# Crystals with the cubic Laves structure, calculated formation energy and volume per atom

UPET calculations with PET-OMAD-S gave the formation energy and volume per atom of the 7 crystals with the cubic Laves structure set out in the table.

| crystal | formation energy (eV/atom) | volume per atom (Å³) |
|---|---|---|
| SrMg2 | −0.10 | 30.553 |
| Ru2Mo | 0.35 | 14.521 |
| TaV2 | −0.09 | 14.588 |
| LaAl2 | −0.45 | 21.551 |
| LaAg2 | −0.27 | 22.204 |
| TaRu2 | −0.07 | 15.068 |
| RbBi2 | −0.33 | 35.899 |

Where the volume per atom is larger, the formation energy is mostly lower, though not in every case. Compare SrMg2 and LaAl2. Although SrMg2 has the larger volume per atom (30.553 Å³, with 21.551 Å³ for LaAl2), its formation energy is higher, at −0.10 eV/atom against −0.45 eV/atom. Volume per atom runs from 14.521 Å³ for Ru2Mo up to 35.899 Å³ for RbBi2.